# Calculated density and volume per atom of crystals of three elements

For 10 crystals of three elements, density and volume per atom were calculated with UPET 0.3.1 at the PET-OMat-S level, and the results are collected below. Only the mean atomic mass does not come from the calculations, since it follows directly from the formula.

| crystal | structure | density (g/cm³) | volume per atom (Å³) | mean atomic mass (u) |
|---|---|---|---|---|
| SiGePb2 | C2/m | 7.2 | 29.5 | 128.78 |
| AuPdSn2 | P-31m | 10.1 | 22.1 | 135.20 |
| Co2Sn3Pb | Fmm2 | 9.8 | 19.3 | 113.53 |
| Ta3Mn3Sb2 | Pmm2 | 11.7 | 16.8 | 118.90 |
| Ag2WO4 | spinel | 7.1 | 15.4 | 66.23 |
| CaCN2 | R-3m | 2.2 | 14.9 | 20.03 |
| Si5PbC6 | P31m | 5.0 | 11.6 | 34.97 |
| YAl7N8 | P3m1 | 3.5 | 11.5 | 24.36 |
| Al5Ga3N8 | P-4 | 4.3 | 11.1 | 28.51 |
| TiVO4 | Pc | 4.3 | 10.5 | 27.13 |

Ranked by volume per atom, SiGePb2 stands at the top with 29.5 Å³ and TiVO4 at the bottom with 10.5 Å³. In general, the volume per atom is larger where the mean atomic mass is higher, with some exceptions. Against this trend, Al5Ga3N8 has a higher mean atomic mass than CaCN2 (28.51 u and 20.03 u), but its volume per atom of 11.1 Å³ is smaller than the 14.9 Å³ of CaCN2. Averaged over the 3 crystals that contain lead, the volume per atom is 20.1 Å³, compared with 14.6 Å³ for all others.